# Computed longitudinal speed of sound, Poisson's ratio, density and shear modulus for a set of crystals of space group Pm

In what follows, 15 crystals of space group Pm are compared by their longitudinal speed of sound, Poisson's ratio, density and shear modulus, all calculated with PET-OMat-S in UPET.

| crystal | longitudinal speed of sound (km/s) | Poisson's ratio | density (g/cm³) | shear modulus (GPa) |
|---|---|---|---|---|
| HfTa2WSi4 | 5.384 | 0.29 | 11.184 | 96.6 |
| ZrHf3Si3Ge | 5.216 | 0.25 | 9.245 | 82.8 |
| HfTiSiGe | 5.416 | 0.27 | 8.113 | 75.8 |
| TiNiW2Ge8 | 4.772 | 0.25 | 8.955 | 67.1 |
| NiPdIr2Ge4 | 4.481 | 0.32 | 11.175 | 59.1 |
| Zr2Ni4PdIrSi8 | 5.657 | 0.33 | 6.806 | 54.8 |
| Co2PdPtGe4 | 4.660 | 0.33 | 9.786 | 54.1 |
| MnAl5Co2AuPt | 4.935 | 0.33 | 8.642 | 53.3 |
| Y3Al3In2N8 | 6.341 | 0.32 | 4.983 | 53.1 |
| ScIn3N4 | 5.725 | 0.31 | 5.883 | 52.3 |
| Ge12SnC3 | 4.802 | 0.26 | 5.447 | 40.2 |
| Al8SbAs7 | 5.633 | 0.25 | 3.680 | 38.4 |
| Al2GaInSbAs3 | 4.556 | 0.26 | 4.560 | 30.8 |
| Cu5Au3Sn8 | 3.430 | 0.34 | 9.152 | 25.7 |
| CsBaSb4 | 2.496 | 0.28 | 5.058 | 9.8 |

At the top of the range in shear modulus stands HfTa2WSi4 with 96.6 GPa, while CsBaSb4, with 9.8 GPa, sits at the bottom. In general, a higher density goes together with a higher shear modulus, though not in every case. For Cu5Au3Sn8, the density of 9.152 g/cm³ exceeds the 4.983 g/cm³ of Y3Al3In2N8, yet its shear modulus is lower, 25.7 GPa against 53.1 GPa, contrary to the trend. In the comparison of Co2PdPtGe4 with HfTiSiGe, the tendency is also broken. Here Co2PdPtGe4 shows the higher density, 9.786 g/cm³ as opposed to 8.113 g/cm³, but a shear modulus of 54.1 GPa that is lower than the 75.8 GPa of HfTiSiGe. For the 3 crystals that contain hafnium, the shear modulus averages 85.1 GPa, whereas the other crystals average 44.9 GPa.